For 7 point defects in crystals that contain oxygen, we calculated the maximum gap near the Fermi level and maximum atomic spin moment with PBE+D3 in Quantum ESPRESSO, and the results are gathered in the table below. Before these calculations, the structures were relaxed with a different method, PBE.

| crystal | crystal structure | defect | max. gap near the Fermi level (eV) | max. spin moment of an atom (μB) |
|---|---|---|---|---|
| Al3GaO6 | R-3 | Al vacancy (site 1 of 2), cell of 39 atoms | 4.341 | 0.27 |
| Mg2Zn5O7 | R3m | Zn vacancy (site 3 of 5), cell of 41 atoms | 1.062 | 0.35 |
| Al2O3 | R-3c | Al vacancy, cell of 39 atoms | 5.484 | 0.37 |
| AlGa3O6 | R3 | Ga vacancy (site 1 of 3), cell of 39 atoms | 2.717 | 0.42 |
| Zn2Al3GaO8 | R-3m | Cu-doped, cell of 28 atoms | 2.300 | 0.61 |
| SiO2 | C2 | Si vacancy (site 2 of 3), cell of 23 atoms | 4.372 | 0.65 |
| SnSiO4 | Cmmm | 12.5% N, +3% biaxial strain in the (010) plane | 0.825 | 0.65 |

For the maximum gap near the Fermi level, the two extremes are the Al vacancy in Al2O3, at 5.484 eV, and SnSiO4 with 12.5% N, at 0.825 eV. For this set of crystals, the maximum gap near the Fermi level and the maximum atomic spin moment vary without any clear link between them. The mean maximum gap near the Fermi level is 3.711 eV among the 4 crystals that contain aluminium and 2.086 eV among the rest.